# Crystals with the wurtzite structure: band gap and lattice parameter c

We report the band gap and lattice parameter c of 12 crystals with the wurtzite structure, calculated at the PBEsol+D3(BJ) level with GPAW.

```
crystal  band gap (eV)  c (Å)
GaSb               0.2  7.020
GaN                1.8  5.221
AlN                4.2  4.963
GaAs               0.6  6.547
SiC                2.1  5.031
GeC                2.3  5.286
ZnO                0.7  5.185
InSb               0.0  7.465
BN                 4.9  4.189
InN                0.0  5.668
InP                0.8  6.744
CdSe               0.6  6.947
```

Replacing one element by its heavier group neighbour lowers band gap each time: BN 4.9 eV, AlN 4.2 eV, GaN 1.8 eV, InN 0.0 eV. A larger lattice parameter c mostly goes with a smaller band gap, though not in every case.

This does not hold for CdSe and InN: CdSe has the larger lattice parameter c (6.947 Å against 5.668 Å), but its band gap is larger (0.6 eV against 0.0 eV). The trend is also broken by GeC, whose lattice parameter c (5.286 Å) is larger than that of ZnO (5.185 Å) but whose band gap (2.3 eV) is larger than the 0.7 eV found for ZnO.